**Results for sheets that contain tellurium: energy above the bulk, work function and density of states near the Fermi level**

r2SCAN+D3(BJ) calculations in GPAW gave the energy above the bulk, work function and density of states near the Fermi level listed here for 6 sheets that contain tellurium.

```
crystal            form  energy above the bulk (J/m²)  work function (eV)  DOS within 0.2 eV of the Fermi level (states/eV per atom)
HfTaTe2S2  single layer                         0.404                4.65                                                      0.503
PtTe           2 layers                         0.748                4.73                                                      0.455
As2TeC2        2 layers                         0.469                4.74                                                      0.203
CuTe       single layer                         0.462                4.68                                                      0.329
HfTaTe4        2 layers                         0.413                4.57                                                      0.475
VTe2           2 layers                         0.444                4.99                                                      0.608
```

The highest energy above the bulk was found for PtTe, at 0.748 J/m². The lowest energy above the bulk was that of HfTaTe2S2, at 0.404 J/m². A tendency showed between density of states near the Fermi level and energy above the bulk: as one rose, the other mostly fell. Against this tendency, PtTe had a higher density of states near the Fermi level than As2TeC2 (0.455 states/eV per atom and 0.203 states/eV per atom) but a higher energy above the bulk (0.748 J/m² and 0.469 J/m²).